For 13 point defects in crystals that contain boron, I calculated distance to the site's neighbours and change in volume per atom with PET-OMAD-S in UPET, and the table collects them.

```
crystal	crystal structure	defect	mean distance to neighbours (Å)	change in volume (%)
YB4	P4/mbm	Zr-doped, cell of 40 atoms	2.78	-1.0
Pt2B	P6_3/mmc	25% Ir	2.15	-2.1
MgHfB4	Pmmm	12.5% Ti	2.45	-0.9
LaB12	Fm-3m	2.08% N	1.70	-0.6
BC2N	P222_1	12.5% S	1.78	4.5
CuBS2	I-42d	25% Si, +0.5% biaxial strain in the (001) plane	2.16	4.2
SiB3	Imma	Sn-doped, cell of 32 atoms	2.18	2.5
V5SiB2	I4/mcm	12.5% C	1.89	-0.7
NbMoB4	P6/mmm	W-doped, cell of 24 atoms	2.41	-0.6
Pd3B	Pnma	12.5% C	2.13	0.0
B3Sb2As	P3m1	25% C	2.01	-10.4
TlBAsP	R3m	25% Ge	2.17	-2.1
AlBP2	C2/m	25% Ge	2.03	2.3
```

No clear trend links change in volume per atom to distance to the site's neighbours in this set. The largest change in volume per atom in the table belongs to BC2N with 12.5% S at 4.5 %, and the smallest to B3Sb2As with 25% C at -10.4 %.